### A table of transverse speed of sound, volume per atom and Poisson's ratio for crystals that contain lithium

Here we have 7 crystals that contain lithium, and for each one the table lists the transverse speed of sound, volume per atom and Poisson's ratio, all calculated with PET-OMat-S in UPET.

| crystal | transverse speed of sound (km/s) | volume per atom (Å³) | Poisson's ratio |
|---|---|---|---|
| LiNbTeO6 (R3) | 4.2 | 11.9 | 0.1835 |
| K2Li8NbVO10 (P1) | 3.8 | 11.1 | 0.2375 |
| Li3VO4 (I-42m) | 3.9 | 11.0 | 0.2506 |
| Na2LiBi3S6 (C2/m) | 2.1 | 23.6 | 0.2628 |
| Li2CdGeTe4 (I-42m) | 1.6 | 31.9 | 0.3037 |
| LiPSe2 (P4/mmm) | 2.5 | 18.2 | 0.3117 |
| LiYTe2 (R3m) | 1.0 | 37.6 | 0.3982 |

As a rough rule in this table, a higher transverse speed of sound goes along with a lower Poisson's ratio, with some exceptions. Take Li3VO4 and K2Li8NbVO10, though. The transverse speed of sound of Li3VO4 is higher, 3.9 km/s to 3.8 km/s, but its Poisson's ratio, at 0.2506, is higher than the 0.2375 of K2Li8NbVO10. Nothing in the table has a Poisson's ratio above that of LiYTe2, 0.3982, or below that of LiNbTeO6, 0.1835. On average, the 3 crystals that contain oxygen come to a Poisson's ratio of 0.2239, while the remaining crystals average 0.3191.